Computed band gaps of crystals that contain tin

For 9 crystals that contain tin, the table gives the band gaps calculated with HSEsol in VASP. Before these calculations, all structures were relaxed with PBEsol. The mean atomic mass is not a calculated result but follows from the formula.

```
crystal          structure  mean atomic mass (u)  band gap (eV)
Zn2Cu4GeSnSe8           C2                  75.5            0.8
SnC            zinc blende                  65.4            1.6
Cd4SiSnO8              I-4                  51.7            2.4
ZnAg2SnTe4           I-42m                 113.8            0.3
Si3SnO8               Cmmm                  27.6            5.3
Si3Ge4Sn              Pmm2                  61.7            0.8
SiGeSn2                R3m                  84.5            0.5
BaSrCeSnO6            Pmmm                  58.0            4.4
EuSnN2                P3m1                  74.7            0.0
```

With 5.3 eV, Si3SnO8 has the largest band gap listed, while EuSnN2 has the smallest at 0.0 eV. The table shows a tendency for a larger band gap to go along with a lower mean atomic mass. Against the tendency, SiGeSn2 has a larger band gap than EuSnN2 (0.5 eV against 0.0 eV) and still a mean atomic mass that is higher, 84.5 u against 74.7 u. A mean band gap of 4.0 eV is found for the 3 crystals that contain oxygen, against 0.7 eV for the others.